**Calculated density and Young's modulus for crystals that contain tellurium**

For this exercise we calculated the density and Young's modulus of 12 crystals that contain tellurium with rVV10, using the unnamed plane-wave code, and collected the results in the table.

```
crystal	density (g/cm³)	Young's modulus (GPa)
W4Te5S3 (P3m1)	8.761	81.48
W3Te4S2 (P1)	8.522	60.95
WMoTe4 (Pmmn)	8.217	67.55
In2Ge2Te5 (P-3m1)	6.068	39.50
Te5Se (C2)	5.828	38.97
GeSnTe (P2_1/m)	5.311	40.34
Ge7SnTe4 (Cm)	5.211	44.93
SnTeS (P4_2mc)	4.870	19.94
Ga4TeSe2S (Cm)	4.707	43.30
TiSn2TeSeS4 (Cm)	4.535	42.01
TeH2C6S2I2 (P-1)	3.353	16.65
Te2H16C11 (P-1)	2.280	13.71
```

Of the crystals in the table, W4Te5S3 has the highest Young's modulus, 81.48 GPa, and Te2H16C11 has the lowest, 13.71 GPa. In most cases, the crystal with the higher density also has the higher Young's modulus. The tendency does not hold for Te5Se and Ga4TeSe2S. The density of Te5Se is higher, 5.828 g/cm³ against 4.707 g/cm³, but its Young's modulus, 38.97 GPa, is lower than that of Ga4TeSe2S, 43.30 GPa. Another case that goes against the trend involves In2Ge2Te5 and Ge7SnTe4. Although the density of In2Ge2Te5 (6.068 g/cm³) is higher than that of Ge7SnTe4 (5.211 g/cm³), the Young's modulus of In2Ge2Te5 (39.50 GPa) is lower than that of Ge7SnTe4 (44.93 GPa). Averaged over the 3 crystals that contain tungsten, the Young's modulus is 69.99 GPa. For the remaining crystals the average is 33.26 GPa.